Ionisation energy, electron affinity and band gap across a set of sheets that contain sulfur

None of the values in this table are measured. The ionisation energy, electron affinity and band gap of these 9 sheets that contain sulfur come from SCAN calculations carried out in GPAW. Before these calculations, the structures had been relaxed with PBE+D3(BJ), which is not the method used for the values here.

| crystal | form | ionisation energy (eV) | electron affinity (eV) | band gap (eV) |
|---|---|---|---|---|
| SnS2 | 2 layers | 7.05 | 5.3 | 1.729 |
| SiS2 | single layer | 6.78 | 3.1 | 3.679 |
| ZrS2 | turned 180°, S over a deeper S | 6.71 | 5.3 | 1.388 |
| ZrHfS4 | single layer | 6.71 | 5.3 | 1.428 |
| HfTiS4 | 2 layers | 6.33 | 5.8 | 0.577 |
| MoS2 | single layer | 6.18 | 4.3 | 1.863 |
| Cu2WS4 | 2 layers | 5.92 | 4.2 | 1.683 |
| WS2 | parallel, S over S | 5.76 | 3.9 | 1.812 |
| PtS2 | 3 layers | 5.62 | 4.8 | 0.779 |

Here electron affinity and band gap tend to go in opposite directions: where the electron affinity is larger, the band gap is mostly smaller. The tendency does not hold everywhere. Take SnS2 and PtS2: SnS2 has the larger electron affinity, 5.3 eV against 4.8 eV, but its band gap of 1.729 eV is larger than the 0.779 eV of PtS2. If we sort the table by electron affinity, HfTiS4 comes out on top with 5.8 eV and SiS2 at the bottom with 3.1 eV.